**Young's modulus, Poisson's ratio and lattice parameter c for a set of crystals of space group Aem2**

For 11 crystals of space group Aem2, the Young's modulus, Poisson's ratio and lattice parameter c given below were obtained from PET-MAD-S 1.6 calculations carried out in UPET 0.3.1.

| crystal | Young's modulus (GPa) | Poisson's ratio | c (Å) |
|---|---|---|---|
| Cu2HgGeTe4 | 44.9 | 0.342 | 12.128 |
| Mg2AlAgS4 | 53.3 | 0.357 | 11.400 |
| CdCu2GeS4 | 70.7 | 0.333 | 10.863 |
| Hf3TaSiC | 257.3 | 0.233 | 8.715 |
| ZnBeGeSnP4 | 115.8 | 0.237 | 10.921 |
| CaZnSnSe4 | 39.9 | 0.264 | 9.221 |
| MgZnCdHgTe4 | 42.1 | 0.325 | 12.819 |
| Al3In3Sb2AsP3 | 80.6 | 0.273 | 11.681 |
| Hf3TaSiGe | 225.2 | 0.231 | 9.209 |
| ZnCu2GeSe4 | 70.5 | 0.312 | 11.106 |
| Al2CuAgTe4 | 46.8 | 0.336 | 12.356 |

Poisson's ratio and lattice parameter c are positively correlated in this set: crystals whose Poisson's ratio is higher mostly have a larger lattice parameter c. Mg2AlAgS4 and MgZnCdHgTe4 run counter to this tendency. With 0.357, Mg2AlAgS4 has a higher Poisson's ratio than MgZnCdHgTe4 with 0.325, but a smaller lattice parameter c: 11.400 Å compared with 12.819 Å. A further deviation concerns CdCu2GeS4. Its Poisson's ratio is higher than that of Al3In3Sb2AsP3 (0.333 against 0.273), but its lattice parameter c is nevertheless smaller, at 10.863 Å compared with 11.681 Å for Al3In3Sb2AsP3. Among the entries, 4 crystals contain copper. Their mean Poisson's ratio is 0.331, against 0.274 for the rest of the table.

Calculations such as these cannot establish that every crystal listed can be made. Some of them exist only on paper.